We calculated the band gaps of 8 crystals of space group Pm-3m with PBE, using ABINIT 10.8.3, and collect the values below. The crystal structures had been relaxed with PBEsol before these calculations. The mean atomic mass is not a result of the calculations. It follows directly from the formula.

```
crystal	band gap (eV)	mean atomic mass (u)
Na3ClO	2.150	24
Ti3AlC	0.000	37
Ca3PF3	2.234	30
Mg3ZnSe4	0.000	57
Ca3PH3	2.331	22
Na3BrO	1.987	33
Ca3PCl3	1.726	37
ZnNi3O4	0.000	38
```

The table shows a tendency for the band gap to drop as the mean atomic mass rises. An exception appears between Ca3PF3 (mean atomic mass 30 u, band gap 2.234 eV) and Na3ClO (mean atomic mass 24 u, band gap 2.150 eV). The mean atomic mass is higher for Ca3PF3, but its band gap is larger. Crystals that contain calcium (3 in the table) reach a mean band gap of 2.097 eV, compared with 0.827 eV for the rest.